Listed below are the ionisation energy, surface energy, electron affinity and band gap of 13 films that contain zinc. All values were obtained from PBE calculations in VASP.

```
crystal          crystal structure    film  ionisation energy (eV)  surface energy (J/m²)  electron affinity (eV)  band gap (eV)
ZnBeTeS(11-20)                 R3m   3.9 Å                    5.97                  -0.03                    2.85          3.118
ZnHg4Te5(100)                I-4m2   9.3 Å                    4.99                   0.12                    4.32          0.668
ZnHgTeS(11-20)                P3m1   8.6 Å                    5.56                   0.14                    4.42          1.140
ZnCl2(110)                   I-42d   8.3 Å                    7.71                   0.21                    3.99          3.722
ZnCdHgS3(010)                   Cm   4.1 Å                    5.90                   0.21                    4.00          1.900
MgZn2Te3(11-20)               P3m1   6.7 Å                    5.39                   0.27                    3.50          1.895
ZnCd2S3(11-20)                P3m1   8.1 Å                    6.03                   0.31                    4.18          1.854
SrZn2Sb2(11-20)              P-3m1   6.8 Å                    3.80                   0.43                    3.24          0.566
ZnSnAsP(010)                    Cc  12.3 Å                    4.99                   0.59                    4.43          0.562
Zn3CdO4(11-20)                P3m1   5.0 Å                    5.90                   0.77                    4.61          1.291
Mg2Zn3O5(100)                 C2/m   3.4 Å                    4.93                   0.82                    4.18          0.741
MgZn5O6(10-10)                P31m   4.9 Å                    6.15                   0.93                    4.27          1.878
ZnSiN2(11-20)                  R3m   4.6 Å                    5.54                   1.27                    4.53          1.017
```

With some exceptions, the crystals with a higher ionisation energy are also those with a larger band gap. Compared with MgZn2Te3(11-20), Zn3CdO4(11-20) has a higher ionisation energy (5.90 eV against 5.39 eV) and nevertheless a smaller band gap (1.291 eV against 1.895 eV). Likewise, the ionisation energy of ZnCd2S3(11-20) (6.03 eV) is higher than that of ZnCdHgS3(010) (5.90 eV), while the band gap of ZnCd2S3(11-20) (1.854 eV) is smaller than that of ZnCdHgS3(010) (1.900 eV).